Computed Poisson's ratio and volume per atom of crystals of four elements

Computed values of the Poisson's ratio and volume per atom are given for 9 crystals of four elements. We used r2SCAN within the unnamed code.

```
crystal     structure  Poisson's ratio  volume per atom (Å³)
LaYAl2O6         Imm2           0.2490                 10.56
Al4GaInN6          Cm           0.2626                 11.34
Al3GaIn2N6       P31m           0.2789                 12.20
V2Mo2Si7Ge         Cm           0.1803                 13.20
Al5CuRuW       P4/mmm           0.2340                 14.07
TiTa3Al2C2       P3m1           0.2222                 14.13
AlGaPN         P222_1           0.2538                 15.13
ZrHf2AlN       Cmc2_1           0.2284                 16.92
BeCd2Se2S       I-4m2           0.3334                 23.44
```

Knowing the volume per atom of a crystal here does not indicate its Poisson's ratio in any clear way. BeCd2Se2S has the largest volume per atom in the table, at 23.44 Å³. LaYAl2O6 has the smallest, at 10.56 Å³.